Table: work function and density of states near the Fermi level of films with (0001) faces

You'll find 12 films with (0001) faces listed below together with their work function and density of states near the Fermi level, each calculated with LDA using GPAW 26.7.0. The crystal structures themselves come from an earlier relaxation with PBEsol.

| crystal | crystal structure | film | work function (eV) | DOS within 0.2 eV of the Fermi level (states/eV per atom) |
|---|---|---|---|---|
| TaCo3(0001) | R-3m | 16.4 Å | 5.306 | 1.271 |
| Co(0001) | hcp | 4.0 Å | 3.826 | 0.892 |
| Lu(0001) | hcp | 16.1 Å | 3.629 | 2.010 |
| Pt2Sn3(0001) | P6_3/mmc | 19.5 Å | 4.227 | 0.403 |
| InCu6Sn(0001) | – | 8 Å, In at the surface | 4.864 | 0.444 |
| Mo3Sn(0001) | – | 9 Å, Sn at the surface | 4.824 | 0.478 |
| Mg3Cd3Sn2(0001) | – | 10 Å, Cd at the surface | 4.256 | 0.376 |
| Sn2Pb3(0001) | – | 15 Å, Sn at the surface | 4.248 | 0.649 |
| Ni2Au(0001) | – | 12 Å, Au at the surface | 5.373 | 1.446 |
| Ge2Pb3(0001) | – | 15 Å, Ge at the surface | 4.581 | 0.549 |
| TaSi2(0001) | P6_422 | 10.9 Å | 4.429 | 0.714 |
| MgCd3(0001) | P6_3/mmc | 7.5 Å | 4.251 | 0.465 |

I can't see any clear relation between work function and density of states near the Fermi level in this table. The mean density of states near the Fermi level is 0.470 states/eV per atom for the 5 crystals that contain tin and 1.050 states/eV per atom for all the others. The density of states near the Fermi level ranges from 0.376 states/eV per atom for Mg3Cd3Sn2(0001) up to 2.010 states/eV per atom for Lu(0001).